# Films that contain titanium: calculated density of states near the Fermi level and work function

This memo covers 12 films that contain titanium. For each one the table gives the density of states near the Fermi level and work function, calculated with PBE in GPAW 26.7.0. I did not relax the structures in this step. They had been relaxed with PBEsol beforehand.

| crystal | crystal structure | film | DOS within 0.2 eV of the Fermi level (states/eV per atom) | work function (eV) |
|---|---|---|---|---|
| TiNbMo2(010) | Imm2 | 6.6 Å | 1.317 | 4.51 |
| TiVC2(110) | P4/mmm | 12.6 Å | 0.360 | 4.10 |
| Ti2Si3Ge(001) | P2/c | 6.4 Å | 0.836 | 3.88 |
| TiV2W(110) | Heusler | 4.3 Å | 1.675 | 4.41 |
| HfTi2(100) | – | 7 Å, Ti at the surface | 1.775 | 4.47 |
| TiTaC2(10-10) | R-3m | 5.4 Å | 0.626 | 4.21 |
| Hf3Ti2Nb4(100) | – | 7 Å, Nb at the surface | 1.513 | 4.53 |
| HfTiGa2As2(100) | C2 | 6.7 Å | 0.670 | 4.27 |
| TiAu4(001) | I4/m | 7.9 Å | 0.642 | 4.43 |
| HfTiNi2Si4(100) | – | 8 Å, Hf at the surface | 0.373 | 4.04 |
| TiAl2(010) | Cmmm | 18.1 Å | 0.459 | 4.26 |
| TiO(010) | C2/m | 8.3 Å | 0.399 | 2.80 |

I see a tendency for the density of states near the Fermi level to follow the work function: where the work function is larger, the density of states near the Fermi level is mostly higher too. Not every crystal fits. Compared with Ti2Si3Ge(001), TiAl2(010) has a larger work function (4.26 eV versus 3.88 eV) but a lower density of states near the Fermi level (0.459 states/eV per atom versus 0.836 states/eV per atom). No crystal in the table exceeds HfTi2(100) in density of states near the Fermi level (1.775 states/eV per atom), and none falls below TiVC2(110) (0.360 states/eV per atom). I compared HfTi2(100) and TiAu4(001): the work function is 4.47 eV for HfTi2(100) and 4.43 eV for TiAu4(001), nearly equal, while the density of states near the Fermi level is 1.775 states/eV per atom for HfTi2(100) and 0.642 states/eV per atom for TiAu4(001).